### Calculated band gap and mean nearest-neighbour distance of crystals that contain germanium

The table below lists the band gap and mean nearest-neighbour distance of 9 crystals that contain germanium, calculated with LDA in VASP. Calculated with LDA, band gaps are usually smaller than those measured.

| crystal | structure | band gap (eV) | mean nearest-neighbour distance (Å) |
|---|---|---|---|
| Zr2Pt2Si3Ge | Pmm2 | 0.0 | 2.562 |
| Si3GeSnC3 | Pm | 0.0 | 1.967 |
| HfNbGe2O8 | I-4m2 | 0.0 | 1.823 |
| SiGePb | Cm | 0.0 | 2.485 |
| Si3Ge4Sn | P-43m | 0.2 | 2.425 |
| ZrSiGe2O6 | P4/mmm | 1.1 | 1.983 |
| SiGeSn6O16 | Pmmm | 1.4 | 1.922 |
| Hf4TiSi2GeO16 | P-4m2 | 4.2 | 1.758 |
| Li8SiGeO8 | Amm2 | 4.6 | 1.796 |

- Crystals with a larger band gap mostly have a smaller mean nearest-neighbour distance, though not in every case.
- One exception: ZrSiGe2O6 has the larger band gap (1.1 eV against 0.0 eV for HfNbGe2O8), yet its mean nearest-neighbour distance (1.983 Å) is larger than that of HfNbGe2O8 (1.823 Å).
- The 5 crystals that contain oxygen have a mean band gap of 2.3 eV. The others average 0.1 eV.